This table collects 8 crystals that contain hydrogen together with their volume per atom and density. The values come from calculations with PBE, run in VASP. The mean atomic mass in the table is not a result of the calculations. It follows directly from the chemical formula.

```
crystal	structure	volume per atom (Å³)	density (g/cm³)	mean atomic mass (u)
AlH7	Amm2	13.78	0.5	4
Mo6H	C2	14.01	9.8	82
InH	Pmmn	16.88	5.7	58
Al3Sn2H3	Pm-3m	17.84	3.7	40
Ta2H	F-43m	18.72	10.7	121
Cd2H	cubic Laves	22.82	5.5	75
Bi3H	P6_3/mmc	26.49	9.8	157
Cs3H	Pm-3n	73.72	2.3	100
```

There is a tendency here: a larger volume per atom usually goes along with a higher mean atomic mass. Al3Sn2H3 and Mo6H go against this. With 17.84 Å³, Al3Sn2H3 has the larger volume per atom (for Mo6H it is 14.01 Å³), but the mean atomic mass of Al3Sn2H3, 40 u, is lower than that of Mo6H, 82 u. AlH7 and Mo6H have nearly the same volume per atom (13.78 Å³ and 14.01 Å³), but clearly different values of the mean atomic mass: 4 u and 82 u.